**Table of minimum direct gap, volume per atom and density for crystals of space group P3m1**

Listed below are 8 crystals of space group P3m1 together with their minimum direct gap, volume per atom and density, as obtained from calculations with PBEsol in the unnamed plane-wave code. The column for mean atomic mass requires no calculation, since it is determined by the chemical formula.

```
crystal      minimum direct gap (eV)  volume per atom (Å³)  density (g/cm³)  mean atomic mass (u)
Si3SnO8                        3.224                19.497              2.3                 27.58
YSc3Ga2N6                      0.802                11.084              5.6                 37.27
MgCd3Te2Se2                    0.483                30.848              5.2                 96.83
Sr3SiS                         0.599                33.176              3.2                 64.60
Pb3TeSeS                       0.355                29.019              8.2                143.37
Al3Sb2P                        0.311                26.053              3.8                 59.24
TiSi3C4                        1.065                10.959              3.4                 22.52
ZrSi3O8                        4.648                19.899              2.1                 25.29
```

Among the entries, Sr3SiS has the largest volume per atom, at 33.176 Å³, and TiSi3C4 has the smallest volume per atom, at 10.959 Å³. In general, the volume per atom is larger where the mean atomic mass is higher. Against this tendency, YSc3Ga2N6 has a higher mean atomic mass than ZrSi3O8 (37.27 u and 25.29 u) but a smaller volume per atom (11.084 Å³ and 19.899 Å³).